# Calculated band gap and effective hole mass for crystals that contain sulfur

The table below lists band gap and effective hole mass for 10 crystals that contain sulfur, all calculated with TASK in GPAW 26.7.0. Structures came from an earlier relaxation with PBEsol.

```
crystal            band gap (eV)  hole mass (mₑ)
AlInS2 (Pmn2_1)            2.813             0.5
KLaS2 (R-3m)               3.998             0.9
ZnHgS2 (P3m1)              1.680             0.5
Ba2SeS3 (P1)               1.669             1.2
AgHS (Pmc2_1)              2.203             0.7
Zn2GaCuS4 (I-42m)          2.550             0.7
Al2Ag2SO3 (C2)             2.019             2.0
ZnBeGaCuS4 (I-4)           3.120             0.7
SrS (rock salt)            3.937             0.6
BeCd2SeS2 (Imm2)           3.101             0.4
```

Band gap and effective hole mass show no clear relation here. The largest effective hole mass in the table belongs to Al2Ag2SO3 at 2.0 mₑ, and the smallest to BeCd2SeS2 at 0.4 mₑ.